Formation energy and minimum direct gap of crystals of four elements

PBE calculations with VASP were performed for 9 crystals of four elements, and the resulting formation energy and minimum direct gap are given in the table.

```
crystal               formation energy (eV/atom)  minimum direct gap (eV)
GaIn3BN5 (R3m)                              0.13                     0.15
Al2GaIn2N5 (R3m)                           -0.51                     0.73
Pb4TeSe2S (R3m)                            -0.51                     0.56
GaCuAsF (I2_12_12_1)                       -0.70                     0.81
ZrTiZn2O6 (R3)                             -2.46                     3.29
Li8SiGeO8 (Amm2)                           -2.20                     4.47
ScAlGa2N4 (R3m)                            -0.73                     1.97
Zn4PTe2Br (Pmm2)                           -0.44                     0.87
La3ScCl4O4 (I4mm)                          -3.09                     4.12
```

Crystals with a larger minimum direct gap tend to show a lower formation energy. An exception is provided by Zn4PTe2Br and Al2GaIn2N5: Zn4PTe2Br has the larger minimum direct gap (0.87 eV against 0.73 eV), yet its formation energy is higher (-0.44 eV/atom against -0.51 eV/atom). For the 3 crystals that contain oxygen, the formation energy averages -2.58 eV/atom, against -0.46 eV/atom for all other entries. Among the crystals listed, GaIn3BN5 exhibits the highest formation energy, at 0.13 eV/atom, while La3ScCl4O4 exhibits the lowest, at -3.09 eV/atom. The synthesisability of these crystals is not addressed by calculations of this type, and a number of them are purely hypothetical.